A table of change in volume per atom and distance to the site's neighbours for point defects in crystals that contain zinc

I calculated the change in volume per atom and distance to the site's neighbours of 9 point defects in crystals that contain zinc with r2SCAN, using the unnamed code, and the values are collected below.

| crystal | crystal structure | defect | change in volume (%) | mean distance to neighbours (Å) |
|---|---|---|---|---|
| Mg2ZnO3 | P-3m1 | Li-doped, cell of 54 atoms | -0.6 | 2.1599 |
| ZnCu2GeTe4 | I-4 | Li-doped, cell of 40 atoms | -0.2 | 2.6608 |
| Cu2ZnSnS4 | I-42m | Ru-doped, cell of 40 atoms | 0.1 | 2.2572 |
| ZnWO4 | P2/c | Hf-doped, cell of 24 atoms | 0.9 | 2.0899 |
| ZnCd3SeS3 | Ima2 | Al-doped, cell of 32 atoms | 1.1 | 2.3281 |
| Zn2Cd2SeS3 | R3m | In-doped, cell of 32 atoms | 1.2 | 2.5597 |
| Zn7TeSe2S4 | R3m | In-doped, cell of 42 atoms | 2.1 | 2.7045 |
| ZnS | R3m | Se-doped, cell of 30 atoms | 2.4 | 2.6374 |
| ZnSnP2 | I-42d | 25% Te | 5.0 | 2.8240 |

Crystals with a larger change in volume per atom mostly have a larger distance to the site's neighbours as well. One exception is Al-doped ZnCd3SeS3: its change in volume per atom is larger than that of Li-doped ZnCu2GeTe4 (1.1 % against -0.2 %), yet its distance to the site's neighbours is smaller (2.3281 Å against 2.6608 Å). At the top of the range in change in volume per atom is ZnSnP2 with 25% Te with 5.0 %, at the bottom Li-doped Mg2ZnO3 with -0.6 %.